# Calculated band gaps for crystals of space group I4/m

The table below lists band gaps for 11 crystals of space group I4/m, calculated with LDA (VWN) in FLEUR. Structural relaxation was done beforehand with PBEsol. The mean atomic mass column comes from the formulas, not from the calculations. Measured band gaps are usually larger than those calculated with LDA (VWN). Calculations of this kind do not show whether all of these crystals can be made. Some of them exist only on paper.

| crystal | band gap (eV) | mean atomic mass (u) |
|---|---|---|
| Tl2Te5 | 0.000 | 149.5 |
| In2Te5 | 0.738 | 123.9 |
| Ba2ZrPbO6 | 2.152 | 66.9 |
| Sr2PtTeO6 | 0.256 | 59.4 |
| Sr2NbBiO6 | 2.133 | 57.3 |
| Sr2TaGaO6 | 4.079 | 52.2 |
| Sr2HfTiO6 | 2.698 | 49.8 |
| NiRu4Si10 | 0.000 | 49.6 |
| Sr2NiTeO6 | 0.000 | 45.8 |
| Co4NiSi10 | 0.000 | 38.4 |
| Ca2ZnMoO6 | 2.168 | 33.7 |

The 3 crystals that contain nickel have a mean band gap of 0.000 eV, the others one of 1.778 eV. In this table I see no clear relation between band gap and mean atomic mass.